## Table of densities of states near the Fermi level for crystals that contain lanthanum

SIESTA 5.4.2 calculations at the vdW-DF-C09 level provide the densities of states near the Fermi level listed here for 7 crystals that contain lanthanum. All calculations start from structures relaxed with PBE. Mean atomic masses in the table follow from the formulas and are not results of the calculations.

| crystal | structure | DOS within 0.2 eV of the Fermi level (states/eV per atom) | mean atomic mass (u) |
|---|---|---|---|
| LaIn3 | Cu3Au type | 0.550 | 121 |
| LaMnBiAs | I4/mmm | 1.115 | 119 |
| La2Ga4FeNi | Amm2 | 0.754 | 84 |
| LaCoSi | P4/nmm | 0.605 | 75 |
| LaTiSeO2 | P4/mmm | 0.387 | 60 |
| LaTiSO2 | P4/mmm | 0.381 | 50 |
| NaLaVO4 | I4mm | 0.493 | 40 |

With 1.115 states/eV per atom, LaMnBiAs has the highest density of states near the Fermi level listed, while LaTiSO2 has the lowest at 0.381 states/eV per atom. Density of states near the Fermi level and mean atomic mass tend to rise together here: a higher mean atomic mass mostly comes with a higher density of states near the Fermi level. Not every pair follows this. For LaIn3, the mean atomic mass is higher than for La2Ga4FeNi (121 u against 84 u), but the density of states near the Fermi level is lower (0.550 states/eV per atom against 0.754 states/eV per atom). A similar mean atomic mass does not imply a similar density of states near the Fermi level: LaIn3 and LaMnBiAs have 121 u and 119 u, but 0.550 states/eV per atom and 1.115 states/eV per atom. It remains open from these calculations whether each crystal can be made. Several of them exist only on paper.